**Calculated mean nearest-neighbour distance and density: crystals that contain gallium**

Here 13 crystals that contain gallium are listed with mean nearest-neighbour distance and density. These values were calculated in UPET 0.3.1 with PET-OMAD-S. The column of mean atomic mass needs no calculation. The formula fixes it.

| crystal | structure | mean nearest-neighbour distance (Å) | mean atomic mass (u) | density (g/cm³) |
|---|---|---|---|---|
| K2NaGaP2 | Ibam | 2.77 | 38.8 | 2.58 |
| Al2Ga3InAs4P2 | P1 | 2.41 | 61.6 | 4.51 |
| Al3Ga3InAs7 | Cm | 2.46 | 66.4 | 4.69 |
| AlGa2In3As3P3 | P31m | 2.47 | 69.0 | 4.77 |
| Y2GaBN4 | P3m1 | 1.91 | 39.3 | 4.89 |
| ScGaCu2O4 | P-3m1 | 1.88 | 38.2 | 5.41 |
| YGa3N4 | Cm | 1.98 | 44.3 | 5.68 |
| AlGa2SbN4 | P3m1 | 1.96 | 43.0 | 5.70 |
| AlGaIn2N4 | Cm | 1.97 | 47.8 | 6.06 |
| GaIn3Te4 | I422 | 2.98 | 115.6 | 6.52 |
| VGa | P4/mmm | 2.63 | 60.3 | 7.41 |
| GaCu3N | Pm-3m | 2.12 | 54.9 | 7.58 |
| YGaPb | P-62m | 2.88 | 121.9 | 8.39 |

At 2.98 Å, GaIn3Te4 has the largest mean nearest-neighbour distance in the table. At the other end stands ScGaCu2O4, with 1.88 Å. The mean nearest-neighbour distance and the mean atomic mass tend to rise together in this table. One exception is K2NaGaP2. Its mean nearest-neighbour distance of 2.77 Å exceeds the 2.12 Å of GaCu3N. Its mean atomic mass, 38.8 u, is nevertheless lower than the 54.9 u of GaCu3N.